The band gaps given here for 11 crystals that contain oxygen are results of HSE06 calculations carried out with the unnamed plane-wave code. Relaxation of the crystal structures had been carried out with r2SCAN in advance. Values of the mean atomic mass derive from the formula rather than from the calculations.

| crystal | band gap (eV) | mean atomic mass (u) |
|---|---|---|
| InCu3O2 (Cmme) | 0.00 | 56.24 |
| NbO2 (Pa-3) | 0.00 | 41.63 |
| SrTiAl2O6 (P4/mmm) | 1.28 | 28.54 |
| TiWO5 (I4mm) | 2.04 | 44.53 |
| HfTiPb2O6 (P4/mmm) | 2.88 | 73.68 |
| Ta2O5 (I4/mmm) | 3.14 | 63.13 |
| LaYO3 (P-6m2) | 3.15 | 55.16 |
| Ga2O3 (P6_3/mmc) | 3.94 | 37.49 |
| YVO4 (I4_1/amd) | 4.49 | 33.97 |
| HfO2 (P2_1/c) | 5.69 | 70.16 |
| SiO2 (P6_222) | 7.50 | 20.03 |

The band gap and the mean atomic mass do not appear to be related in any clear way here.